## Table of volume per atom and shear modulus for crystals of four elements

This table holds volume per atom and shear modulus for 10 crystals of four elements, each obtained from PET-MAD-S 1.6 calculations run in UPET 0.3.1.

| crystal | structure | volume per atom (Å³) | shear modulus (GPa) |
|---|---|---|---|
| W2Mo2BP | P2_1 | 14.0 | 130.0 |
| Y6ScInN8 | P2/m | 14.0 | 109.8 |
| BeHgSn2As4 | I-4 | 25.2 | 31.5 |
| HgGeTeS | P4/mmm | 24.7 | 30.3 |
| Zn2Hg2SeS3 | Pmm2 | 23.4 | 21.1 |
| CuAgSb2S4 | Pmn2_1 | 22.4 | 18.3 |
| MgZnHgTe3 | C222_1 | 32.4 | 16.1 |
| KSr2AsBr2 | P-6m2 | 34.0 | 14.4 |
| CuAgHgI4 | P222 | 35.9 | 6.6 |
| CaCdAsI | Pmm2 | 38.2 | 5.5 |

Crystals with a larger volume per atom mostly have a lower shear modulus. The trend breaks for BeHgSn2As4 and CuAgSb2S4. Although the volume per atom of BeHgSn2As4 is larger, at 25.2 Å³ against 22.4 Å³, its shear modulus of 31.5 GPa is higher than the 18.3 GPa of CuAgSb2S4. Mean volume per atom: 32.5 Å³ for the 3 entries that contain arsenic, 23.8 Å³ for the rest. These results say nothing about whether each crystal can be made. Some exist only on paper so far.